For 8 crystals with the zinc-blende structure we calculated the Fermi velocities with r2SCAN, running GPAW, and the results are summarised below. The mean atomic mass follows from the formula alone and needs no calculation.

| crystal | mean Fermi velocity (×10⁵ m/s) | mean atomic mass (u) |
|---|---|---|
| PdTe | 7.601 | 117.0 |
| VN | 2.478 | 32.5 |
| NbN | 3.854 | 53.5 |
| PtSi | 10.000 | 111.6 |
| TaN | 4.101 | 97.5 |
| YSe | 5.635 | 83.9 |
| RbO | 0.608 | 50.7 |
| RhTe | 6.733 | 115.3 |

The highest Fermi velocity belongs to PtSi (10.000 ×10⁵ m/s), the lowest Fermi velocity to RbO (0.608 ×10⁵ m/s). On the whole, the Fermi velocity is higher where the mean atomic mass is higher.

One exception is PdTe, whose mean atomic mass of 117.0 u is higher than the 111.6 u of PtSi, whilst its Fermi velocity, 7.601 ×10⁵ m/s, is lower than 10.000 ×10⁵ m/s. The Fermi velocity increases step by step along VN 2.478 ×10⁵ m/s, NbN 3.854 ×10⁵ m/s, TaN 4.101 ×10⁵ m/s, in which only one element changes down its group.